### Computed minimum direct gap and formation energy of crystals of space group C2/m that contain sulfur

Below are minimum direct gap and formation energy of 13 crystals of space group C2/m that contain sulfur, calculated with PBE+D3(BJ) using GPAW 26.7.0. Only the mean atomic mass is not calculated. It is fixed by the formula.

| crystal | minimum direct gap (eV) | mean atomic mass (u) | formation energy (eV/atom) |
|---|---|---|---|
| Hf2Se3S | 0.401 | 104 | -1.425 |
| TiSn2S6 | 0.542 | 53 | -0.785 |
| WTeS | 1.101 | 114 | -0.509 |
| Hf4TiS10 | 0.490 | 72 | -1.637 |
| ZrHfS4 | 0.721 | 66 | -1.696 |
| MgHgS10 | 0.280 | 45 | -0.131 |
| Bi4Te3S3 | 0.150 | 131 | -0.302 |
| HfSn3S8 | 0.927 | 66 | -0.810 |
| ZrSn3S8 | 0.683 | 59 | -0.804 |
| As2S3 | 1.009 | 49 | -0.213 |
| In4Se3S | 0.494 | 91 | -0.513 |
| In2SeS | 0.855 | 85 | -0.545 |
| Hf2SnS6 | 1.319 | 74 | -1.284 |

The formation energy and the minimum direct gap of these crystals vary independently, as far as the table shows. WTeS and In4Se3S match closely in formation energy (-0.509 eV/atom, -0.513 eV/atom) and still differ clearly in minimum direct gap (1.101 eV, 0.494 eV).